The table lists the ionisation energy and energy above the bulk of 16 sheets that contain antimony, calculated with PBE+D3(BJ) in GPAW 26.7.0.

\begin{tabular}{lrrr}
\hline
crystal & form & ionisation energy (eV) & energy above the bulk (J/m²) \\
\hline
SbBrO & single layer & 6.72 & 0.307 \\
SbBr3 & 2 layers & 6.59 & 0.182 \\
SbI3 & 2 layers & 6.02 & 0.221 \\
AgSbBr4 & single layer & 5.98 & 0.213 \\
BiSbSe3 & 2 layers & 5.38 & 0.415 \\
AgSbP2Se6 & single layer & 5.35 & 0.324 \\
Bi2Sb2Te3S3 & 2 layers & 5.07 & 0.392 \\
BiSb3Te4Se2 & single layer & 5.01 & 0.441 \\
Sc2Sb2Te3S3 & 2 layers & 4.99 & 0.381 \\
Sb2Se3 & 4 layers & 4.97 & 0.553 \\
Sb6Te8S & single layer & 4.91 & 0.441 \\
Bi5SbTe9 & 2 layers & 4.90 & 0.445 \\
SrSbSe2F & single layer & 4.79 & 0.630 \\
BiSb5Te6Se3 & 2 layers & 4.79 & 0.436 \\
ScSbTe2Se & single layer & 4.75 & 0.432 \\
Sb2S2O & single layer & 4.41 & 0.644 \\
\hline
\end{tabular}

The energy above the bulk tends to be lower where the ionisation energy is higher. One exception: Sb2Se3 has a higher ionisation energy than ScSbTe2Se (4.97 eV against 4.75 eV), while its energy above the bulk is higher (0.553 J/m² against 0.432 J/m²). SrSbSe2F and ScSbTe2Se have nearly the same ionisation energy (4.79 eV and 4.75 eV) but clearly different energy above the bulk: 0.630 J/m² against 0.432 J/m². The highest ionisation energy belongs to SbBrO, the lowest to Sb2S2O. The ionisation energy averages 6.43 eV over the 3 crystals that contain bromine and 5.03 eV over all others.